Density of states near the Fermi level and work function of films with (100) faces

Here we compare 7 films with (100) faces. For each, the table gives the density of states near the Fermi level and work function. These were calculated with PBEsol, using VASP.

<table>
<tr><th>crystal</th><th>crystal structure</th><th>film</th><th>DOS within 0.2 eV of the Fermi level (states/eV per atom)</th><th>work function (eV)</th></tr>
<tr><td>W2Mo3(100)</td><td>C2/m</td><td>12.8 Å</td><td>0.74</td><td>4.208</td></tr>
<tr><td>Nb3Si3As2N(100)</td><td>–</td><td>10 Å, N at the surface</td><td>0.41</td><td>4.421</td></tr>
<tr><td>NiAs2(100)</td><td>Pnnm</td><td>9.5 Å</td><td>0.33</td><td>4.782</td></tr>
<tr><td>Ru5S2O8(100)</td><td>–</td><td>11 Å, S at the surface</td><td>0.54</td><td>5.468</td></tr>
<tr><td>Ag3Sb(100)</td><td>Pmmn</td><td>12.0 Å</td><td>0.28</td><td>4.522</td></tr>
<tr><td>IrW(100)</td><td>–</td><td>11 Å, Ir at the surface</td><td>0.71</td><td>5.131</td></tr>
<tr><td>MgCuS2(100)</td><td>C2/m</td><td>13.3 Å</td><td>0.44</td><td>5.273</td></tr>
</table>

The largest work function in the table is that of Ru5S2O8(100). The smallest is that of W2Mo3(100). In this table, knowing the density of states near the Fermi level of a crystal tells us little about its work function.